# Results for films that contain zinc: ionisation energy, electron affinity and minimum direct gap

For 19 films that contain zinc, the table gives the ionisation energy, electron affinity and minimum direct gap. These are calculated values, obtained with LDA in GPAW. Before these calculations, all structures had been relaxed with PBE.

```json
[
  {"crystal": "ZnBe3O4(010)", "crystal structure": "Amm2", "film": "6.8 Å", "ionisation energy (eV)": 4.76, "electron affinity (eV)": 4.3, "minimum direct gap (eV)": 0.43},
  {"crystal": "ZnBe3TeSe2S(010)", "crystal structure": "Cm", "film": "11.4 Å", "ionisation energy (eV)": 6.04, "electron affinity (eV)": 4.4, "minimum direct gap (eV)": 1.66},
  {"crystal": "Zn2Hg3Te4Se(010)", "crystal structure": "Cm", "film": "6.7 Å", "ionisation energy (eV)": 5.33, "electron affinity (eV)": 4.4, "minimum direct gap (eV)": 0.96},
  {"crystal": "ZnCdHgTe3(010)", "crystal structure": "Imm2", "film": "4.6 Å", "ionisation energy (eV)": 5.48, "electron affinity (eV)": 4.0, "minimum direct gap (eV)": 1.49},
  {"crystal": "CdZnS2(11-20)", "crystal structure": "P3m1", "film": "4.0 Å", "ionisation energy (eV)": 6.51, "electron affinity (eV)": 4.0, "minimum direct gap (eV)": 2.49},
  {"crystal": "MgZnO2(11-20)", "crystal structure": "R3m", "film": "4.9 Å", "ionisation energy (eV)": 5.88, "electron affinity (eV)": 3.9, "minimum direct gap (eV)": 2.08},
  {"crystal": "MgZnSeS(11-20)", "crystal structure": "P3m1", "film": "8.1 Å", "ionisation energy (eV)": 6.37, "electron affinity (eV)": 4.0, "minimum direct gap (eV)": 2.40},
  {"crystal": "Na2ZnSnSb2(100)", "crystal structure": "–", "film": "9 Å, Sn at the surface", "ionisation energy (eV)": 3.91, "electron affinity (eV)": 3.7, "minimum direct gap (eV)": 0.28},
  {"crystal": "ZnSe(110)", "crystal structure": "zinc blende", "film": "14.2 Å", "ionisation energy (eV)": 5.90, "electron affinity (eV)": 4.5, "minimum direct gap (eV)": 1.39},
  {"crystal": "ZnGeP2(110)", "crystal structure": "I-42d", "film": "5.8 Å", "ionisation energy (eV)": 5.61, "electron affinity (eV)": 5.3, "minimum direct gap (eV)": 0.40},
  {"crystal": "ZnO(10-10)", "crystal structure": "wurtzite", "film": "8.5 Å", "ionisation energy (eV)": 6.24, "electron affinity (eV)": 5.2, "minimum direct gap (eV)": 0.99},
  {"crystal": "ZnS(110)", "crystal structure": "zinc blende", "film": "5.8 Å", "ionisation energy (eV)": 6.27, "electron affinity (eV)": 4.0, "minimum direct gap (eV)": 2.25},
  {"crystal": "ZnHg2SeS2(11-20)", "crystal structure": "P3m1", "film": "4.2 Å", "ionisation energy (eV)": 5.96, "electron affinity (eV)": 4.4, "minimum direct gap (eV)": 1.61},
  {"crystal": "ZnCd2Te3(11-20)", "crystal structure": "P3m1", "film": "4.6 Å", "ionisation energy (eV)": 5.61, "electron affinity (eV)": 3.5, "minimum direct gap (eV)": 2.12},
  {"crystal": "ZnSiN2(11-20)", "crystal structure": "P3m1", "film": "4.6 Å", "ionisation energy (eV)": 5.94, "electron affinity (eV)": 4.8, "minimum direct gap (eV)": 1.16},
  {"crystal": "Zn2CdSe2S(010)", "crystal structure": "Cm", "film": "8.1 Å", "ionisation energy (eV)": 6.06, "electron affinity (eV)": 4.4, "minimum direct gap (eV)": 1.64},
  {"crystal": "MgZnSe2(10-10)", "crystal structure": "P6_3mc", "film": "7.2 Å", "ionisation energy (eV)": 6.22, "electron affinity (eV)": 4.7, "minimum direct gap (eV)": 1.53},
  {"crystal": "ZnBeO2(11-20)", "crystal structure": "P3m1", "film": "7.4 Å", "ionisation energy (eV)": 6.39, "electron affinity (eV)": 4.0, "minimum direct gap (eV)": 2.41},
  {"crystal": "Ca2Zn2SeS3(11-20)", "crystal structure": "P3m1", "film": "8.3 Å", "ionisation energy (eV)": 5.41, "electron affinity (eV)": 3.2, "minimum direct gap (eV)": 2.24}
]
```

In this table, CdZnS2(11-20) has the highest ionisation energy, at 6.51 eV, and Na2ZnSnSb2(100) the lowest, at 3.91 eV. There is a tendency for the minimum direct gap and the ionisation energy to rise together, so a larger minimum direct gap usually comes with a higher ionisation energy. The trend does not hold for Ca2Zn2SeS3(11-20) and ZnO(10-10). With 2.24 eV against 0.99 eV, Ca2Zn2SeS3(11-20) has the larger minimum direct gap, and still its ionisation energy, at 5.41 eV, is lower than that of ZnO(10-10), at 6.24 eV. A second exception is ZnCd2Te3(11-20) against MgZnSe2(10-10): ZnCd2Te3(11-20) has the larger minimum direct gap (2.12 eV against 1.53 eV), yet its ionisation energy of 5.61 eV is lower than the 6.22 eV of MgZnSe2(10-10).